**Films that contain selenium: band gap and electron affinity**

Listed below are 11 films that contain selenium together with their band gap and electron affinity. All values were obtained from r2SCAN calculations performed in the unnamed code.

| crystal | crystal structure | film | band gap (eV) | electron affinity (eV) |
|---|---|---|---|---|
| CuBSe2(110) | I-42d | 7.4 Å | 1.307 | 3.926 |
| Ag2SnSeS2(100) | Cmc2_1 | 6.1 Å | 1.761 | 4.197 |
| In2AgAsSe2(100) | I-4m2 | 4.3 Å | 0.569 | 4.191 |
| Mg5Zn5Te6Se4(110) | – | 11 Å, Se at the surface | 2.252 | 3.449 |
| Mg2Zn3TeSe4(11-20) | R3m | 8.2 Å | 2.606 | 3.430 |
| MnZn4Se5(11-20) | R3m | 8.2 Å | 1.651 | 3.840 |
| BaSe2(010) | C2/c | 9.6 Å | 1.190 | 3.266 |
| PbSe2(100) | I4/mcm | 12.8 Å | 0.282 | 4.643 |
| BeSe(110) | zinc blende | 3.7 Å | 4.032 | 2.599 |
| Sc2GeTe3Se(010) | Imm2 | 5.8 Å | 0.659 | 4.119 |
| Cd2Hg2Te3Se(11-20) | R3m | 4.6 Å | 1.812 | 3.661 |

A larger electron affinity goes, for most of the crystals, with a smaller band gap. Ag2SnSeS2(100) and BaSe2(010) run against the tendency: with an electron affinity of 4.197 eV against 3.266 eV, Ag2SnSeS2(100) has the larger electron affinity, whereas its band gap, 1.761 eV against 1.190 eV, is larger. The electron affinity ranges from 2.599 eV for BeSe(110) to 4.643 eV for PbSe2(100).